The following table gives the outward shift of the neighbours and maximum shift of a host atom for 7 indium vacancies. These values come from MACE-MPA-0 calculations carried out in MACE 0.3.16.

```
crystal     crystal structure                                                defect  mean outward shift of neighbours (Å)  max. shift of a host atom (Å)
Ga3InN4                P6_3mc                          In vacancy, cell of 31 atoms                                 0.088                           0.16
In2AsP                    R3m   In vacancy (next to 1 As and 3 P), cell of 27 atoms                                −0.165                           0.34
AlIn2As2P                P3m1   In vacancy (next to 1 As and 3 P), cell of 23 atoms                                −0.233                           0.24
AlIn6As6P                  Cm            In vacancy (site 5 of 6), cell of 27 atoms                                −0.321                           0.34
Ga2In3As5                Imm2            In vacancy (site 1 of 2), cell of 29 atoms                                −0.344                           0.40
AlGaIn2As4               P3m1            In vacancy (site 2 of 2), cell of 31 atoms                                −0.379                           0.41
In2SbAs                   R3m  In vacancy (next to 1 As and 3 Sb), cell of 27 atoms                                −0.434                           0.48
```

Of the crystals in the table, the In vacancy in In2SbAs has the largest maximum shift of a host atom (0.48 Å) and the In vacancy in Ga3InN4 the smallest maximum shift of a host atom (0.16 Å). Where the outward shift of the neighbours is larger, the maximum shift of a host atom is usually smaller. The trend does not hold for the In vacancy in In2AsP and the In vacancy in AlIn2As2P. Although the outward shift of the neighbours of the In vacancy in In2AsP is larger (−0.165 Å compared with −0.233 Å), its maximum shift of a host atom is larger, at 0.34 Å against 0.24 Å.